For each of 11 crystals that contain silver, the table gives the volume per atom and minimum direct gap as calculated with PBE in VASP 6.6.1.

| crystal | structure | volume per atom (Å³) | minimum direct gap (eV) |
|---|---|---|---|
| KTaAg2S4 | I-42m | 26.2 | 1.262 |
| Ag5AuCl6 | R3 | 27.3 | 1.029 |
| K2VAgS4 | Fddd | 27.3 | 1.415 |
| NaAg4Cl5 | C2/m | 22.2 | 1.456 |
| AlAgB4C4 | P2/m | 9.7 | 0.440 |
| TaAg2SbO6 | R-3 | 12.3 | 1.702 |
| KNbAg2S4 | I-42m | 26.0 | 0.904 |
| Ag2CO3 | P-1 | 14.7 | 1.259 |
| ScAgSe2 | I4_1/amd | 22.7 | 1.050 |
| SrAgSeBr | P4/nmm | 26.7 | 0.724 |
| Ag3PS3 | R3c | 22.2 | 1.776 |

No clear relation between minimum direct gap and volume per atom appears in this table.